### Crystals that contain cadmium and their formation energies

Here are 11 crystals that contain cadmium. The columns show formation energies. These are calculated values. The method is PBE, and the program is GPAW. The mean atomic mass is not a calculated result. It follows from the formula.

| crystal | mean atomic mass (u) | formation energy (eV/atom) |
|---|---|---|
| ZnCdSe2 (Pmc2_1) | 83.9 | -0.6593 |
| CdS (P6_3mc) | 72.2 | -0.6603 |
| MgCdGe2As4 (P222_1) | 72.7 | -0.1842 |
| Zr4AlCdC2 (P-6m2) | 66.0 | -0.6637 |
| Ba2CdOsO6 (Fm-3m) | 67.3 | -1.8260 |
| InCd (Cmmm) | 113.6 | 0.0299 |
| Mg2Cd3TeSe4 (Cm) | 82.9 | -0.8177 |
| ZnCd2S3 (P3m1) | 64.4 | -0.6881 |
| Na6CdCl8 (Fm-3m) | 35.6 | -1.7186 |
| ZnCd2HgSe4 (Cm) | 100.8 | -0.5431 |
| Cd2AgAu (Heusler) | 132.4 | -0.1428 |

The top value of the formation energy belongs to InCd: 0.0299 eV/atom. The bottom value belongs to Ba2CdOsO6: -1.8260 eV/atom. The mean atomic mass tends to follow the formation energy. Crystals whose formation energy is higher mostly have a mean atomic mass that is higher. An exception is CdS compared with Mg2Cd3TeSe4. Its formation energy is higher: -0.6603 eV/atom versus -0.8177 eV/atom. Its mean atomic mass is lower: 72.2 u versus 82.9 u. MgCdGe2As4 and ZnCdSe2 break the tendency too. MgCdGe2As4 has the higher formation energy, with -0.1842 eV/atom against -0.6593 eV/atom. Yet its mean atomic mass is lower. It is 72.7 u, against 83.9 u for ZnCdSe2.